The table lists the effective electron mass, effective hole mass and minimum direct gap of 10 crystals of two elements, calculated with LDA in GPAW. All calculations use structures previously relaxed with r2SCAN+D3(BJ). The mean atomic mass is fixed by the formula and does not depend on the calculations.

| crystal | mean atomic mass (u) | electron mass (mₑ) | hole mass (mₑ) | minimum direct gap (eV) |
|---|---|---|---|---|
| BeCl2 (Ibam) | 26.6 | 0.37 | 2.92 | 6.35 |
| BrF3 (Cmc2_1) | 34.2 | 1.36 | 1.87 | 2.30 |
| HgI (I4/mmm) | 163.7 | 0.19 | 0.45 | 1.87 |
| PtO2 (CdI2 type) | 75.7 | 0.87 | 2.36 | 1.87 |
| HfS2 (CdI2 type) | 80.9 | 0.56 | 0.72 | 1.70 |
| MoS2 (P6_3/mmc) | 53.4 | 0.61 | 0.73 | 1.63 |
| HfSe2 (CdI2 type) | 112.1 | 0.42 | 0.22 | 1.25 |
| GeSe2 (Ibam) | 76.9 | 0.47 | 1.44 | 0.81 |
| TeI (C2/m) | 127.2 | 0.27 | 0.90 | 0.61 |
| Bi2S3 (Pnnm) | 102.8 | 0.14 | 0.42 | 0.45 |

BeCl2 has the largest effective hole mass in the table, 2.92 mₑ. The smallest is that of HfSe2, 0.22 mₑ. Crystals with a higher mean atomic mass tend to have a smaller effective hole mass.

The trend does not hold for HgI relative to HfSe2: mean atomic mass 163.7 u against 112.1 u, effective hole mass 0.45 mₑ against 0.22 mₑ. The crystal with the higher mean atomic mass thus has the larger effective hole mass. Another exception concerns GeSe2 and MoS2. Although GeSe2 has a higher mean atomic mass than MoS2 (76.9 u against 53.4 u), its effective hole mass is larger: 1.44 mₑ against 0.73 mₑ. Crystals that contain sulfur (3 in the table) average 0.62 mₑ in effective hole mass, against 1.45 mₑ for the others.